For 7 point defects in crystals that contain hafnium, the table gives the defect formation energy and maximum shift of a host atom. The values come from calculations with PBEsol, carried out in VASP.

| crystal | crystal structure | defect | defect formation energy (eV) | max. shift of a host atom (Å) |
|---|---|---|---|---|
| ZrHf4N5 | R-3m | N vacancy (site 1 of 3), cell of 29 atoms | 3.579 | 0.0 |
| HfSiC2 | P3m1 | C vacancy (site 4 of 6), cell of 35 atoms | 1.531 | 0.1 |
| Hf2CoAuSn2 | R3m | Hf vacancy (4-fold site), cell of 23 atoms | 3.641 | 0.1 |
| BaSr2Hf3O9 | P4/mmm | Sr vacancy, cell of 29 atoms | 8.623 | 0.2 |
| ZrHfSe4 | I-4m2 | Zr vacancy, cell of 29 atoms | 6.125 | 0.2 |
| ZrHfTa2O8 | Pm | O interstitial, cell of 25 atoms | -2.536 | 0.3 |
| ZrHfTiGeO8 | I-4 | H interstitial, cell of 25 atoms | 1.908 | 0.4 |

Sorting the crystals by maximum shift of a host atom leaves their defect formation energies without a recognizable pattern. The defect formation energy is highest for the Sr vacancy in BaSr2Hf3O9 (8.623 eV). It is lowest for the O interstitial in ZrHfTa2O8 (-2.536 eV).